For 19 crystals of space group P3m1, the table gives the elastic constant C13, transverse speed of sound and Young's modulus as calculated with Stillinger-Weber in LAMMPS.

| crystal | C13 (GPa) | transverse speed of sound (km/s) | Young's modulus (GPa) |
|---|---|---|---|
| Zn7HgTe2S6 | 67.21 | 2.620 | 93 |
| Zn6TeS5 | 72.06 | 2.779 | 91 |
| Zn2CdS3 | 54.73 | 2.801 | 91 |
| Zn5CdSe2S4 | 56.23 | 2.693 | 89 |
| Zn6TeSe4S | 50.20 | 2.544 | 87 |
| Cd5HgSe3S3 | 32.16 | 2.396 | 83 |
| Cd6Se5S | 29.84 | 2.417 | 82 |
| Cd5HgSe4S2 | 31.55 | 2.311 | 80 |
| Zn5HgSe2S4 | 59.67 | 2.373 | 78 |
| Zn3CdTe2Se2 | 42.79 | 2.237 | 74 |
| Cd2HgSe2S | 33.00 | 2.133 | 74 |
| Cd2HgTeS2 | 35.47 | 2.048 | 67 |
| Cd8Te4SeS3 | 29.64 | 2.148 | 66 |
| Cd4Hg2TeSe5 | 31.88 | 1.917 | 63 |
| Zn3Cd3Te5Se | 33.15 | 1.954 | 58 |
| Hg6TeS5 | 46.81 | 1.629 | 56 |
| CdHgTeS | 34.75 | 1.751 | 55 |
| Zn2CdTe3 | 32.15 | 1.892 | 54 |
| Cd3Hg3Te5Se | 29.75 | 1.611 | 48 |

Crystals with a higher Young's modulus mostly have a higher transverse speed of sound as well. Hg6TeS5 and Zn2CdTe3 are an exception. With 56 GPa against 54 GPa, Hg6TeS5 has the higher Young's modulus, yet its transverse speed of sound of 1.629 km/s is lower than the 1.892 km/s of Zn2CdTe3. At 93 GPa, the Young's modulus of Zn7HgTe2S6 is the highest in the table. At 48 GPa, that of Cd3Hg3Te5Se is the lowest. Crystals that contain sulfur (14 in the table) average 78 GPa in Young's modulus, the rest 59 GPa.